**The calculated volume per atom and density of a set of crystals of space group R3m**

Using rev-vdW-DF2 in CP2K 2026.2, we calculated the volume per atom and density of 8 crystals of space group R3m, and the results are collected in the table below. The figure for mean atomic mass is no product of the calculations: the formula fixes it.

| crystal | volume per atom (Å³) | mean atomic mass (u) | density (g/cm³) |
|---|---|---|---|
| HgZnTe2 | 33.116 | 130.3 | 6.53 |
| ScGeSbTe4 | 30.862 | 107.1 | 5.76 |
| GaGe2SbTe5 | 30.257 | 108.3 | 5.94 |
| Ge3Sn | 27.303 | 84.1 | 5.12 |
| GeS | 21.105 | 52.3 | 4.12 |
| MoS2 | 18.030 | 53.4 | 4.91 |
| BaRuN2 | 17.418 | 66.6 | 6.35 |
| CaRuN2 | 14.546 | 42.3 | 4.83 |

No crystal in the table has a volume per atom above that of HgZnTe2, which comes to 33.116 Å³, and none falls below that of CaRuN2, at 14.546 Å³. On the whole, crystals with a larger volume per atom also have a higher mean atomic mass, though the rule is not strict. One pair that breaks the pattern is GeS and BaRuN2. Although GeS has a larger volume per atom (21.105 Å³, compared with 17.418 Å³ for BaRuN2), its mean atomic mass is lower (52.3 u, compared with 66.6 u). The 3 crystals that contain tellurium have a mean volume per atom of 31.412 Å³, against 19.680 Å³ for the rest.